Calculated elastic constant C11, minimum direct gap, longitudinal speed of sound and Debye temperature of crystals that contain zinc

Listed below are 6 crystals that contain zinc, each with its elastic constant C11, minimum direct gap, longitudinal speed of sound and Debye temperature, all calculated with PBEsol as implemented in VASP 6.6.1.

| crystal | C11 (GPa) | minimum direct gap (eV) | longitudinal speed of sound (km/s) | elastic Debye temperature (K) |
|---|---|---|---|---|
| Zn3HgTe4 (P3m1) | 74.7 | 0.38 | 3.415 | 192 |
| Zn3HgSeS3 (R3m) | 112.6 | 0.97 | 4.353 | 261 |
| ZnBeTe2 (P3m1) | 94.8 | 1.83 | 4.139 | 264 |
| ZnIn4CdO8 (F-43m) | 193.8 | 1.10 | 5.585 | 384 |
| ZnGeSn2O6 (R3) | 247.1 | 2.21 | 5.989 | 413 |
| ZnSiO3 (R32) | 367.1 | 3.58 | 8.121 | 656 |

Sorting the table by elastic constant C11 or by longitudinal speed of sound yields the same sequence of crystals. Of the crystals listed, ZnSiO3 has the highest longitudinal speed of sound, at 8.121 km/s, and Zn3HgTe4 the lowest longitudinal speed of sound, at 3.415 km/s.